This table brings together 6 crystals that contain ruthenium and their band gap, maximum atomic orbital moment and maximum atomic spin moment. The numbers come from r2SCAN+SOC calculations run in VASP. The crystal structures had been relaxed beforehand with HSE06. Not all of these crystals are known to be makeable. Calculations like these cannot show that, and some of the crystals exist only on paper.

| crystal | structure | band gap (eV) | max. orbital moment of an atom (μB) | max. spin moment of an atom (μB) |
|---|---|---|---|---|
| BaCaAlRuO6 | F-43m | 0.513 | 0.02 | 1.93 |
| Ca2ScRuO6 | Fm-3m | 0.466 | 0.02 | 2.04 |
| Ba2ScRuO6 | Fm-3m | 0.573 | 0.02 | 1.98 |
| Ba2AlRuO6 | Fm-3m | 0.571 | 0.02 | 1.90 |
| BaCaRuBO6 | F-43m | 0.213 | 0.03 | 1.81 |
| Ba2RuBO6 | Fm-3m | 0.310 | 0.03 | 1.79 |

Looking down the band gap column, the largest value belongs to Ba2ScRuO6 (0.573 eV) and the smallest to BaCaRuBO6 (0.213 eV). The band gap and the maximum atomic orbital moment mostly pull in opposite directions here: a larger band gap usually comes with a smaller maximum atomic orbital moment.